Table of density of states near the Fermi level and work function for films with (100) faces

Here are 8 films with (100) faces with their density of states near the Fermi level and work function. The values come from PBE calculations run in CP2K 2026.2. The crystal structures were relaxed with LDA beforehand.

| crystal | crystal structure | film | DOS within 0.2 eV of the Fermi level (states/eV per atom) | work function (eV) |
|---|---|---|---|---|
| Co4Ru3(100) | C2/m | 4.1 Å | 2.21 | 4.729 |
| PdPt(100) | P4/nmm | 5.5 Å | 1.97 | 5.157 |
| TaAl2Ni(100) | I-4m2 | 5.6 Å | 0.71 | 4.454 |
| AlNi3Ge2(100) | – | 8 Å, Al at the surface | 0.55 | 4.243 |
| CaMoS2Cl(100) | I-4m2 | 5.7 Å | 0.44 | 4.302 |
| TiTaAl4(100) | P2/m | 18.1 Å | 0.43 | 4.322 |
| NbMoAs2(100) | Imm2 | 5.0 Å | 0.42 | 4.420 |
| LaPd2As2(100) | I4/mmm | 12.7 Å | 0.38 | 3.698 |

- The work function runs from 3.698 eV for LaPd2As2(100) up to 5.157 eV for PdPt(100).
- Work function and density of states near the Fermi level tend to move together here. The crystals with a larger work function mostly show a higher density of states near the Fermi level.
- Compare NbMoAs2(100) and AlNi3Ge2(100): NbMoAs2(100) has a work function of 4.420 eV and AlNi3Ge2(100) one of 4.243 eV, so NbMoAs2(100) has the larger work function. Its density of states near the Fermi level is lower, though: 0.42 states/eV per atom for NbMoAs2(100), 0.55 states/eV per atom for AlNi3Ge2(100).